Crystals of space group P-3m1 and their computed degree of spin polarisation near the Fermi level, density of states near the Fermi level and maximum atomic spin moment

I calculated the degree of spin polarisation near the Fermi level, density of states near the Fermi level and maximum atomic spin moment of 11 crystals of space group P-3m1 with WC, using FLEUR, and put the results in the table below. Before these calculations, the geometries had already been relaxed with PBE. The mean atomic mass column comes straight from the chemical formula, not from the calculations.

| crystal | mean atomic mass (u) | degree of spin polarisation (%) | DOS within 0.2 eV of the Fermi level (states/eV per atom) | max. spin moment of an atom (μB) |
|---|---|---|---|---|
| FePt5 | 171.9 | 0.46 | 1.3 | 3.0 |
| ScNiAu2O4 | 70.2 | 83.11 | 0.3 | 0.9 |
| CrFeAs2 | 64.4 | 39.21 | 0.6 | 2.5 |
| CoCu2 | 62.0 | 56.38 | 0.8 | 1.6 |
| Co5Cu | 59.7 | 68.92 | 1.1 | 1.7 |
| FeCo5 | 58.4 | 66.27 | 1.1 | 2.4 |
| FeNi5 | 58.2 | 73.13 | 1.4 | 2.5 |
| Fe2Ni3 | 57.6 | 62.59 | 1.2 | 2.5 |
| Fe2Ni | 56.8 | 62.27 | 1.3 | 2.5 |
| FeNi3Si2 | 48.0 | 8.73 | 0.6 | 0.9 |
| Al3Co2Ni | 42.9 | 8.06 | 0.5 | 0.4 |

In general, the density of states near the Fermi level and the maximum atomic spin moment go up together here. Where the density of states near the Fermi level is higher, the maximum atomic spin moment tends to be larger too. One case that doesn't fit is Co5Cu compared with CrFeAs2. The density of states near the Fermi level of Co5Cu is 1.1 states/eV per atom and that of CrFeAs2 is 0.6 states/eV per atom, but the maximum atomic spin moment of Co5Cu (1.7 μB) is smaller than the 2.5 μB of CrFeAs2. I get the largest maximum atomic spin moment for FePt5, 3.0 μB, and the smallest maximum atomic spin moment for Al3Co2Ni, 0.4 μB. Taking only the 7 crystals that contain iron, the average maximum atomic spin moment is 2.3 μB. The remaining crystals average 1.1 μB.